## Calculated band gap, surface energy and ionisation energy for films with (111) faces

Below are band gap, surface energy and ionisation energy of 7 films with (111) faces. They come from r2SCAN calculations run in VASP 6.6.1.

```
crystal       crystal structure    film  band gap (eV)  surface energy (J/m²)  ionisation energy (eV)
CdF2(111)              fluorite  15.6 Å           3.83                   0.48                   8.592
Li2Se(111)         antifluorite  13.7 Å           3.75                   0.34                   4.779
Na2S(111)          antifluorite  15.1 Å           3.02                   0.30                   4.183
K2S(111)           antifluorite   4.2 Å           2.36                   0.21                   3.244
Mg3P2(111)                Pn-3m   6.9 Å           1.82                   0.49                   4.238
Rb2PtI6(111)              Fm-3m  19.3 Å           0.76                   0.07                   5.693
Cu2O(111)                 Pn-3m  12.1 Å           0.66                   0.98                   4.786
```

Of all entries, CdF2(111) has the largest band gap (3.83 eV). Cu2O(111) has the smallest (0.66 eV). Between the surface energy and the band gap, this table shows no clear connection.